**Crystals of space group I4/mmm: basal-plane product of resistivity and mean free path, phonon-limited resistivity at 300 K and basal-plane Drude plasma energy**

We calculate the basal-plane product of resistivity and mean free path, phonon-limited resistivity at 300 K and basal-plane Drude plasma energy of 9 crystals of space group I4/mmm with PBEsol in the unnamed code and collect the values in the table below. The formula alone fixes the mean atomic mass, so it is not a calculated result.

| crystal | basal-plane product of resistivity and mean free path (×10⁻¹⁶ Ω m²) | resistivity from phonons at 300 K (μΩ cm) | basal-plane Drude plasma energy (eV) | mean atomic mass (u) |
|---|---|---|---|---|
| PtRh3 | 3.39 | 5.7 | 9.14 | 126.0 |
| Nb2W | 5.42 | 9.2 | 8.09 | 123.2 |
| Ta2W | 5.23 | 9.9 | 7.81 | 181.9 |
| V2W | 4.53 | 13.1 | 7.58 | 95.2 |
| Nb2Mo3 | 7.48 | 5.0 | 7.55 | 94.7 |
| Ti2NbCN2 | 6.55 | 17.5 | 7.34 | 38.1 |
| AgPt3 | 6.57 | 17.6 | 5.56 | 173.3 |
| CuPt3 | 6.81 | 20.5 | 5.20 | 162.2 |
| VNi3 | 11.90 | 13.9 | 3.87 | 56.8 |

CuPt3 has the highest phonon-limited resistivity at 300 K in the table, 20.5 μΩ cm, and Nb2Mo3 the lowest, 5.0 μΩ cm. A higher basal-plane Drude plasma energy tends to go with a lower phonon-limited resistivity at 300 K.

Compare Nb2W with Nb2Mo3: Nb2W has the higher basal-plane Drude plasma energy (8.09 eV versus 7.55 eV) but the higher phonon-limited resistivity at 300 K (9.2 μΩ cm versus 5.0 μΩ cm). AgPt3 and VNi3 form one more exception. AgPt3 has the higher basal-plane Drude plasma energy, 5.56 eV against 3.87 eV, but the phonon-limited resistivity at 300 K of AgPt3, at 17.6 μΩ cm, is higher than the 13.9 μΩ cm we find for VNi3.